The table below lists the density of states near the Fermi level and volume per atom of 8 crystals that contain copper, all of which were calculated with LDA in CP2K.

\begin{tabular}{lrr}
\hline
crystal & DOS within 0.2 eV of the Fermi level (states/eV per atom) & volume per atom (Å³) \\
\hline
CrCuTe2 (P-4m2) & 0.5 & 25.70 \\
Al2CuGeS5 (P3m1) & 0.3 & 16.64 \\
CuS (zinc blende) & 0.7 & 16.52 \\
CuAg2Sn (Pm) & 0.3 & 16.46 \\
Ti3Cu (Cu3Au type) & 1.6 & 14.57 \\
Al4Cu (I4/mmm) & 0.3 & 14.45 \\
Al2Cu (I4/mcm) & 0.3 & 14.06 \\
CuO2 (R-3m) & 0.8 & 9.43 \\
\hline
\end{tabular}

In this table, the volume per atom and the density of states near the Fermi level do not seem to be related in any clear way. With a volume per atom of 14.57 Å³, Ti3Cu is very close to Al4Cu at 14.45 Å³, yet the density of states near the Fermi level of Ti3Cu is 1.6 states/eV per atom compared with 0.3 states/eV per atom for Al4Cu. The volume per atom ranges from 9.43 Å³ for CuO2, which has the smallest volume per atom, up to 25.70 Å³ for CrCuTe2, which has the largest volume per atom.